# Calculated density, density of states near the Fermi level and lattice parameter a of crystals of space group P6_3/mmc that contain carbon

The density, density of states near the Fermi level and lattice parameter a of 10 crystals of space group P6_3/mmc that contain carbon were calculated with PBEsol in GPAW, and the results are collected in the following table.

```
crystal  density (g/cm³)  DOS within 0.2 eV of the Fermi level (states/eV per atom)  a (Å)
Nb2AlC             6.537                                                      0.397  3.087
Zr2CS              6.281                                                      0.197  3.382
TaAl2C2            7.035                                                      0.244  3.109
Hf2InC            11.639                                                      0.244  3.294
ScMoC2             6.320                                                      0.623  3.105
V2AlC              4.962                                                      0.557  2.889
Hf2TlC            13.672                                                      0.250  3.311
Ti2CS              4.788                                                      0.247  3.169
ScWC2              9.661                                                      0.667  3.093
TaW2C2            15.456                                                      0.521  3.062
```

The density of states near the Fermi level is highest for ScWC2, at 0.667 states/eV per atom, and lowest for Zr2CS, at 0.197 states/eV per atom. The density of states near the Fermi level and the lattice parameter a tend to move in opposite directions: where the density of states near the Fermi level is higher, the lattice parameter a is usually smaller. A case that runs against it is Hf2TlC, whose density of states near the Fermi level of 0.250 states/eV per atom exceeds the 0.244 states/eV per atom of TaAl2C2, while its lattice parameter a of 3.311 Å is larger than the value for TaAl2C2, 3.109 Å. Once more the tendency fails for ScMoC2 and Nb2AlC. Of the two, ScMoC2 shows the higher density of states near the Fermi level, 0.623 states/eV per atom against 0.397 states/eV per atom, but ScMoC2's lattice parameter a of 3.105 Å is larger than the value of 3.087 Å obtained for Nb2AlC.